I ran vdW-DF-cx calculations in SIESTA for 9 crystals of space group P4/mmm that contain oxygen, and the table below gives the band gaps that came out of them. I should add that the structures used here had already been relaxed with r2SCAN. Unlike the other columns, the mean atomic mass was not calculated but simply taken from the formula. Calculations of this kind don't show whether all of these crystals can actually be made, and some of them exist only on paper.

| crystal | mean atomic mass (u) | band gap (eV) |
|---|---|---|
| BaSrTi2O6 | 42 | 1.78 |
| SrTi2PbO6 | 49 | 1.88 |
| Ba2ZrTiO6 | 51 | 1.83 |
| Ba2TiSnO6 | 54 | 1.85 |
| LaYIn2O6 | 55 | 1.81 |
| Ba2HfTiO6 | 60 | 1.83 |
| LaLu2YO6 | 67 | 1.15 |
| BaSn2PbO6 | 68 | 0.79 |
| CsLaPb2O6 | 78 | 0.00 |

No crystal in the table has a band gap above that of SrTi2PbO6, which is 1.88 eV, or below that of CsLaPb2O6, which is 0.00 eV. The mean atomic mass tends to move opposite to the band gap, in the sense that crystals whose band gap is larger mostly have a lower mean atomic mass.

An example that does not follow the pattern is Ba2TiSnO6, whose band gap of 1.85 eV exceeds the 1.78 eV of BaSrTi2O6, while the mean atomic mass of Ba2TiSnO6 (54 u) is higher than that of BaSrTi2O6 (42 u). Averaged over the 5 crystals that contain titanium, the band gap is 1.83 eV, compared with 0.94 eV for the rest.